## Band gaps across crystals of space group P-1

The rows hold 16 crystals of space group P-1. Their band gaps are calculated values, obtained with PBE in GPAW. The structures were relaxed beforehand with PBEsol. Mean atomic masses follow from the formulas. They are not results of the calculations.

| crystal | band gap (eV) | mean atomic mass (u) |
|---|---|---|
| Ca2MgP2H4O10 | 5.72 | 17 |
| Ca2MgAs2H4O10 | 4.09 | 22 |
| MgMoH2O5 | 3.77 | 22 |
| Ca2MgSb2H4O10 | 2.83 | 27 |
| BaCdAs2O7 | 2.71 | 47 |
| SrCdAs2O7 | 2.63 | 42 |
| SiGe2SnO8 | 1.83 | 35 |
| Ca2MgBi2H4O10 | 1.51 | 36 |
| NaMnO2 | 1.38 | 27 |
| Na2SnSe3 | 1.15 | 67 |
| MnCuO2 | 0.71 | 38 |
| MnP4 | 0.47 | 36 |
| Si4GeC | 0.44 | 33 |
| Pd3PtSe4S4 | 0.00 | 80 |
| HfTaW2O8 | 0.00 | 71 |
| TiTaNbVSe8 | 0.00 | 84 |

Where the mean atomic mass is higher, the band gap is mostly smaller. BaCdAs2O7 and Si4GeC go against this. BaCdAs2O7 has the higher mean atomic mass (47 u against 33 u) but the larger band gap (2.71 eV against 0.44 eV). Compare also SrCdAs2O7 and NaMnO2. SrCdAs2O7 has the higher mean atomic mass: 42 u, while NaMnO2 has 27 u. Its band gap is nevertheless larger: 2.63 eV, while NaMnO2 has 1.38 eV. Replacing one element by the next in its group gives Ca2MgP2H4O10 5.72 eV, Ca2MgAs2H4O10 4.09 eV, Ca2MgSb2H4O10 2.83 eV, Ca2MgBi2H4O10 1.51 eV. The band gap decreases each time.